Calculated values of change in volume per atom, distance to the site's neighbours and density of states near the Fermi level for 11 gallium-doped crystals follow. Method: r2SCAN. Program: unnamed code.

| crystal | crystal structure | defect | change in volume (%) | mean distance to neighbours (Å) | DOS within 0.4 eV of the Fermi level (states/eV per atom) |
|---|---|---|---|---|---|
| RhSn2 | I4/mcm | Ga-doped, cell of 24 atoms | -1.280 | 3.1905 | 0.4 |
| Mo3Sn | Pm-3n | Ga-doped, cell of 32 atoms | -1.088 | 2.7807 | 0.5 |
| Mn3Al10 | P6_3/mmc | Ga-doped, cell of 26 atoms | 0.046 | 2.8361 | 0.4 |
| Hf3Si2 | P4/mbm | Ga-doped, cell of 30 atoms | 0.381 | 2.7618 | 0.6 |
| WSiGe | Cm | Ga-doped, cell of 36 atoms | 0.446 | 2.6920 | 0.2 |
| TiMoSi | Ima2 | Ga-doped, cell of 24 atoms | 0.682 | 2.5818 | 0.7 |
| FeNi3 | Cu3Au type | Ga-doped, cell of 32 atoms | 0.865 | 2.5215 | 0.6 |
| Si5GeC4 | Imm2 | Ga-doped, cell of 30 atoms | 1.071 | 2.0156 | 0.0 |
| NiTe | NiAs type | Ga-doped, +0.5% biaxial strain in the (0001) plane, cell of 32 atoms | 1.107 | 2.7394 | 0.6 |
| Co3Si | P6_3/mmc | Ga-doped, cell of 24 atoms | 5.555 | 2.4976 | 0.9 |
| YB6 | Pm-3m | Ga-doped, cell of 28 atoms | 6.331 | 2.0029 | 0.1 |

Where the distance to the site's neighbours is larger, the change in volume per atom is usually smaller. Ga-doped NiTe runs against this: its distance to the site's neighbours is larger than that of Ga-doped TiMoSi (2.7394 Å against 2.5818 Å), yet its change in volume per atom is larger (1.107 % against 0.682 %). Range of the change in volume per atom: from -1.280 % for Ga-doped RhSn2 to 6.331 % for Ga-doped YB6. Although Ga-doped Si5GeC4 and Ga-doped YB6 are close in distance to the site's neighbours (2.0156 Å and 2.0029 Å), the change in volume per atom of Ga-doped Si5GeC4 is 1.071 % and that of Ga-doped YB6 is 6.331 %.